Crystals of two elements and their calculated mean nearest-neighbour distance, density and maximum zone-centre phonon frequency without LO shift

This table reports calculated mean nearest-neighbour distance, density and maximum zone-centre phonon frequency without LO shift for 20 crystals of two elements. The calculations used SevenNet-l3i5 in SevenNet.

| crystal | mean nearest-neighbour distance (Å) | density (g/cm³) | max. phonon at Γ, no LO shift (cm⁻¹) |
|---|---|---|---|
| Si7C5 (P3m1) | 1.8807 | 3.0 | 896.7 |
| Co6Cu (Cmcm) | 2.3218 | 8.6 | 334.1 |
| Si3Ge (Pm) | 2.3789 | 3.1 | 444.3 |
| Al4Ni3 (C2/m) | 2.3949 | 4.8 | 404.4 |
| RuSi (Pnma) | 2.4385 | 7.7 | 406.9 |
| Cu12W (Im-3) | 2.4770 | 9.6 | 258.0 |
| FeCo3 (Cu3Au type) | 2.5091 | 8.6 | 272.3 |
| CeN (rock salt) | 2.5234 | 8.0 | 189.3 |
| MnAl (CsCl type) | 2.5527 | 5.3 | 305.1 |
| Cu5Sn3 (P-6m2) | 2.6015 | 8.2 | 223.8 |
| TaAl2 (P6/mmm) | 2.6505 | 8.1 | 401.6 |
| HfSe2 (I4_1/amd) | 2.6578 | 6.9 | 188.0 |
| NbAl2 (P6/mmm) | 2.6623 | 5.0 | 380.4 |
| NbMo3 (Cmmm) | 2.7165 | 9.6 | 222.0 |
| NiAg (R-3m) | 2.7382 | 9.4 | 227.9 |
| LiAl (Fd-3m) | 2.7497 | 1.8 | 375.7 |
| ZnAu (CsCl type) | 2.7651 | 13.4 | 125.2 |
| TaAl (P4/mmm) | 2.8690 | 10.3 | 266.0 |
| In4Ni (I4/mmm) | 2.8965 | 7.6 | 126.7 |
| YRh (CsCl type) | 2.9808 | 7.8 | 124.7 |

- In most cases, the mean nearest-neighbour distance is smaller where the maximum zone-centre phonon frequency without LO shift is higher.
- Comparing LiAl with CeN gives a counterexample. The maximum zone-centre phonon frequency without LO shift of LiAl (375.7 cm⁻¹) exceeds that of CeN (189.3 cm⁻¹), while the mean nearest-neighbour distance of LiAl (2.7497 Å) is larger than that of CeN (2.5234 Å).
- The smallest mean nearest-neighbour distance in the table is that of Si7C5 (1.8807 Å), and the largest mean nearest-neighbour distance is that of YRh (2.9808 Å).